## A table of crystals of space group Pmm2 with their mean nearest-neighbour distance and transverse speed of sound

We start from a table of 13 crystals of space group Pmm2. The columns give the mean nearest-neighbour distance and transverse speed of sound, which were obtained from SevenNet-l3i5 calculations run in SevenNet.

```
crystal      mean nearest-neighbour distance (Å)  transverse speed of sound (km/s)
Co6Si5Ge                                   2.328                              2.99
AlIn5As4N2                                 2.304                              1.92
Al3InSb2As2                                2.597                              2.17
ScInN2                                     2.287                              3.82
BaSrTiSnO6                                 2.134                              3.71
In4SbAsP2                                  2.650                              2.16
HfTiW2Si4                                  2.589                              2.27
AlSb3As4                                   2.641                              1.80
Ba2SrZr3O9                                 2.258                              3.74
Al2In2Sb3As                                2.667                              1.90
Al4NiRh2Ir                                 2.564                              2.25
In6Sb3AsP2                                 2.698                              1.91
VWN2                                       2.123                              2.94
```

Reading down the mean nearest-neighbour distance column, In6Sb3AsP2 has the largest value at 2.698 Å, and VWN2 has the smallest at 2.123 Å. As a rule, a higher transverse speed of sound tends to come with a smaller mean nearest-neighbour distance in this table, though not in every case. Compare ScInN2 and VWN2. ScInN2 has the higher transverse speed of sound, 3.82 km/s against 2.94 km/s. But its mean nearest-neighbour distance, 2.287 Å, is larger than the 2.123 Å of VWN2.